Computed minimum direct gaps for crystals that contain tellurium

Calculations with LDA, performed in GPAW, provide the minimum direct gaps of the 10 crystals that contain tellurium shown below. The crystal structures were relaxed beforehand with PBE+D3(BJ). No calculation is involved in the mean atomic mass, which is obtained from the formula of each crystal.

| crystal | minimum direct gap (eV) | mean atomic mass (u) |
|---|---|---|
| In6TeSe2S3 (Cm) | 0.19 | 89.22 |
| Ga2TeSe (P3m1) | 0.22 | 86.50 |
| PbBi4Te7 (P-3m1) | 0.25 | 161.36 |
| TeSe11 (C2) | 0.29 | 83.02 |
| Bi3SbTe3Se3 (Pm) | 0.29 | 136.84 |
| AlPTe2S2 (C2) | 0.36 | 62.88 |
| Sb2TeSeS (P2/m) | 0.37 | 96.43 |
| MoTeSe (C2/m) | 0.89 | 100.84 |
| MoTeSe (P6_3mc) | 1.28 | 100.84 |
| W4TeS7 (Cm) | 1.44 | 90.62 |

The largest minimum direct gap belongs to W4TeS7 (1.44 eV), the smallest to In6TeSe2S3 (0.19 eV). Within this set, the minimum direct gap does not follow the mean atomic mass in any recognizable way. A similar mean atomic mass, 89.22 u for In6TeSe2S3 and 90.62 u for W4TeS7, does not imply a similar minimum direct gap here, since the values are 0.19 eV and 1.44 eV.